Density, volume per atom and formation energy for a set of crystals of three elements

We computed the density, volume per atom and formation energy of 9 crystals of three elements with PBE in Quantum ESPRESSO. The values are listed below. The mean atomic mass is given for reference. It depends only on the formula and was not computed.

```
crystal   structure  mean atomic mass (u)  density (g/cm³)  volume per atom (Å³)  formation energy (eV/atom)
MnMoN         I-4m2                    55              8.2                  11.1                       -0.24
Hf3RuN4        R-3m                    87             12.9                  11.2                       -1.20
Ni6WMo        P-6m2                    79             11.0                  12.0                       -0.05
Hf3CN2         Cmcm                    96             13.3                  12.0                       -1.54
ScAuC2       P4/nmm                    66              8.2                  13.4                        0.25
Nb8AsP7          C2                    65              6.6                  16.2                       -0.99
InBP2         P-4m2                    47              4.3                  18.1                        0.06
Cd4Te3Se     P6_3mc                   114              5.5                  34.6                       -0.50
In4Sb3As      P-43m                   112              5.4                  34.6                       -0.14
```

- Looking down the table, one sees that the volume per atom mostly runs opposite to the density: crystals with a higher density usually have a smaller volume per atom.
- The trend does not hold for Hf3CN2 and MnMoN. Although Hf3CN2 has the higher density of the two (13.3 g/cm³ against 8.2 g/cm³), its volume per atom is larger than that of MnMoN (12.0 Å³ against 11.1 Å³).
- Hf3CN2 is denser than MnMoN despite its larger volume per atom. The reason is the mean atomic mass, 96 u compared with 55 u, and because density is this mass divided by the volume per atom, nothing else is needed to explain it.